The table below lists the mean nearest-neighbour distance and density of 11 crystals of space group Fmm2, calculated with PET-MAD-S 1.6+D3(BJ) in UPET.

```
crystal        mean nearest-neighbour distance (Å)  density (g/cm³)
AlB6N7                                      1.4614            2.387
HfSi3O8                                     1.6326            2.677
ZrSi3O8                                     1.6340            2.066
Zr2TiSnN4Cl4                                2.2007            3.933
Cu2WSe2S2                                   2.2854            5.690
Zn2GeSe2S2                                  2.2960            4.514
Al3GaAs2P2                                  2.3890            3.526
Ga6Cu2AsP3Te4                               2.4400            5.395
CdCu2GeTe4                                  2.5979            6.069
Cu2HgSnTe4                                  2.6307            6.659
CdAg2GeTe4                                  2.6803            5.965
```

The table shows a tendency for the density to be higher in crystals whose mean nearest-neighbour distance is larger. The trend does not hold for Al3GaAs2P2 and Cu2WSe2S2. Although the mean nearest-neighbour distance of Al3GaAs2P2 is larger, at 2.3890 Å compared with 2.2854 Å, its density is lower: 3.526 g/cm³ against 5.690 g/cm³. Of all entries, CdAg2GeTe4 shows the largest mean nearest-neighbour distance and AlB6N7 the smallest, with values of 2.6803 Å and 1.4614 Å.